Calculated net spin moment per atom, volume per atom, degree of spin polarisation near the Fermi level and density of states near the Fermi level for crystals that contain cobalt

Below you will find net spin moment per atom, volume per atom, degree of spin polarisation near the Fermi level and density of states near the Fermi level of 6 crystals that contain cobalt. The numbers come from PBE calculations run in GPAW 26.7.0.

| crystal | net moment per atom (μB) | volume per atom (Å³) | degree of spin polarisation (%) | DOS within 0.2 eV of the Fermi level (states/eV per atom) |
|---|---|---|---|---|
| Co2Cu4Ag (C2/m) | 0.5 | 12.63 | 63.5 | 0.8 |
| Co2NiAg (Pmm2) | 1.0 | 12.73 | 71.0 | 1.2 |
| TiNbAl2Co4 (P4/mmm) | 0.4 | 12.86 | 93.7 | 0.4 |
| AlCo2Ag (Heusler) | 0.5 | 13.16 | 60.4 | 1.4 |
| CoNiPt2 (Pmmm) | 0.8 | 13.46 | 58.1 | 1.2 |
| TiAlCoAg (P4mm) | 0.2 | 14.68 | 28.0 | 0.8 |

Sorting by volume per atom mostly sorts by degree of spin polarisation near the Fermi level in reverse: crystals with a larger volume per atom generally show a lower degree of spin polarisation near the Fermi level. Compare TiNbAl2Co4 with Co2Cu4Ag: TiNbAl2Co4 has the larger volume per atom, 12.86 Å³ against 12.63 Å³, and still its degree of spin polarisation near the Fermi level is higher, 93.7 % against 63.5 %.